### Crystals that contain germanium: effective electron mass and band gap

The following 12 crystals that contain germanium were calculated with LDA in GPAW, and the table gives their effective electron mass and band gap. All calculations used geometries relaxed beforehand with PBE. Mean atomic masses follow from the formula of each crystal and are not results of the calculations. Not all of these crystals are known to be obtainable, and calculations of this kind cannot settle this. Some exist only on paper.

```
crystal,structure,electron mass (mₑ),band gap (eV),mean atomic mass (u)
SiGeSn2O8,Cmmm,0.206,1.007,38.84
SiGe5N8,I-4,0.242,1.940,35.95
Ge2TeS,Pm,0.256,0.375,76.23
ZrGeO4,P-4m2,0.268,0.765,37.98
ZrSi2GeSn2N8,Pm,0.300,1.278,40.68
HfGeO4,Pmmn,0.341,1.551,52.52
Si3Ge3N8,P-6,0.372,2.989,29.59
HfGeO4,P-42_1m,0.393,2.123,52.52
SiGeO4,P2_1,0.579,3.873,27.45
Li8GePbO8,Amm2,0.623,1.849,25.74
Zr2Si2GeSnN8,Pm,0.677,1.732,38.72
SiGeC4N8,P-43m,1.070,4.318,18.63
```

A larger band gap mostly goes with a larger effective electron mass in this set. Si3Ge3N8 and Zr2Si2GeSnN8 do not follow this tendency. Si3Ge3N8 has the larger band gap (2.989 eV against 1.732 eV), but its effective electron mass (0.372 mₑ) is smaller than that of Zr2Si2GeSnN8 (0.677 mₑ). The largest effective electron mass in the table belongs to SiGeC4N8 (1.070 mₑ), the smallest to SiGeSn2O8 (0.206 mₑ).